I calculated the densities of 8 crystals that contain scandium with PBE, using VASP, and collected the results in the following table. The mean atomic mass in the table was not a result of the calculations but followed directly from the formula of each crystal.

| crystal | density (g/cm³) | mean atomic mass (u) |
|---|---|---|
| Sc2NF3 (P6mm) | 3.810 | 26.82 |
| ScBS3 (cubic perovskite) | 3.322 | 30.39 |
| LaSc2F (P4/mmm) | 4.135 | 61.95 |
| Sc2Ta (I4/mcm) | 6.567 | 90.29 |
| ScAl3 (Amm2) | 3.022 | 31.48 |
| ScGa3As2 (P6/mmm) | 5.506 | 67.33 |
| ScAl (rock salt) | 2.632 | 35.97 |
| LuSc2N3 (P4/mmm) | 4.780 | 51.15 |

The density ranged from 2.632 g/cm³ for ScAl to 6.567 g/cm³ for Sc2Ta. I found that a higher density usually went together with a higher mean atomic mass. The trend was broken by Sc2NF3 and ScAl: although the density of Sc2NF3 (3.810 g/cm³) was higher than that of ScAl (2.632 g/cm³), its mean atomic mass (26.82 u) was lower than that of ScAl (35.97 u). ScAl was the less dense of the two despite its heavier atoms. This was because its volume per atom, 22.69 Å³, was larger than that of Sc2NF3, 11.69 Å³.

The volumes from PBE were likely slightly too large, which would make the densities slightly too low.